# Computed volume per atom and band gap of selected crystals that contain arsenic

VASP calculations at the RPBE+D3 level gave the volume per atom and band gap of 17 crystals that contain arsenic shown in the table.

| crystal | structure | volume per atom (Å³) | band gap (eV) |
|---|---|---|---|
| In4Sb3As | P-43m | 34.295 | 0.000 |
| In2SbAs | P3m1 | 32.652 | 0.000 |
| In2SbAs | P-4m2 | 32.582 | 0.000 |
| In6Sb3As2P | P31m | 32.081 | 0.000 |
| In6Sb3AsP2 | P31m | 31.529 | 0.000 |
| In4SbAs3 | P-43m | 30.962 | 0.000 |
| In4SbAs3 | P3m1 | 30.954 | 0.000 |
| In3SbAsP | Cm | 30.299 | 0.000 |
| AlInAs2 | Pmn2_1 | 25.961 | 0.609 |
| Ga4SbAs3 | P3m1 | 24.966 | 0.000 |
| Al4SbAs3 | P3m1 | 24.754 | 0.665 |
| GaAs | zinc blende | 23.401 | 0.381 |
| Ga3AlAs4 | Amm2 | 23.346 | 0.662 |
| GaAlAs2 | R3m | 23.276 | 0.881 |
| AlAs | wurtzite | 23.182 | 1.781 |
| InB3As4 | P-43m | 17.406 | 0.000 |
| AlB3As4 | P-43m | 16.224 | 0.879 |

- Of all crystals in the table, In4Sb3As has the largest volume per atom, at 34.295 Å³. AlB3As4 has the smallest, at 16.224 Å³.
- A larger band gap usually goes together with a smaller volume per atom in this table.
- The trend is broken by AlInAs2 and InB3As4. With 0.609 eV, AlInAs2 has a larger band gap than InB3As4 with 0.000 eV, but the volume per atom of AlInAs2 (25.961 Å³) is larger than that of InB3As4 (17.406 Å³).
- In the series Al4SbAs3 24.754 Å³, Ga4SbAs3 24.966 Å³, In4SbAs3 (P3m1) 30.954 Å³, one element is replaced by the next one down its group, and the volume per atom increases at every step.